Density of states near the Fermi level and maximum atomic spin moment of films with (110) faces, a worked exercise

The density of states near the Fermi level and maximum atomic spin moment of 12 films with (110) faces appear in the table that follows. They come from calculations with r2SCAN, carried out in the unnamed plane-wave code. It should be borne in mind that the atomic positions and cell shapes come from a prior relaxation with PBE.

```
crystal            crystal structure                     film  DOS within 0.2 eV of the Fermi level (states/eV per atom)  max. spin moment of an atom (μB)
MnFeB8(110)                     P2/m                    7.5 Å                                                       0.22                              0.88
CoSi(110)                  CsCl type                   17.7 Å                                                       0.23                              0.97
Al2CoNi(110)                  P4/mmm                   10.2 Å                                                       0.44                              1.07
Nb2Ni5Mo3Si5(110)                  –  10 Å, Nb at the surface                                                       0.61                              1.10
Al2CoCu(110)                  P4/mmm                   10.2 Å                                                       0.33                              1.19
ZrTi3VN5(110)                   I4mm                    6.5 Å                                                       0.34                              1.37
TiFeB2(110)                   Pmn2_1                    8.0 Å                                                       0.44                              1.94
Co(110)                          fcc                    6.2 Å                                                       0.96                              2.06
ScTaFeCo(110)                   P4mm                    6.5 Å                                                       0.72                              2.11
Fe3CoB2(110)                    Fmm2                    7.2 Å                                                       0.52                              2.84
Fe5Ni4Pt(110)                   Pmmm                    4.2 Å                                                       0.92                              3.15
SrEuO2(110)                   P4/mmm                    7.7 Å                                                       0.46                              6.69
```

- As a general tendency, where the density of states near the Fermi level is higher, the maximum atomic spin moment is larger too.
- This does not hold for every pair. Although the density of states near the Fermi level of Co(110) (0.96 states/eV per atom) is higher than that of SrEuO2(110) (0.46 states/eV per atom), the maximum atomic spin moment of Co(110) is smaller: 2.06 μB against 6.69 μB.
- The density of states near the Fermi level is highest for Co(110) (0.96 states/eV per atom) and lowest for MnFeB8(110) (0.22 states/eV per atom).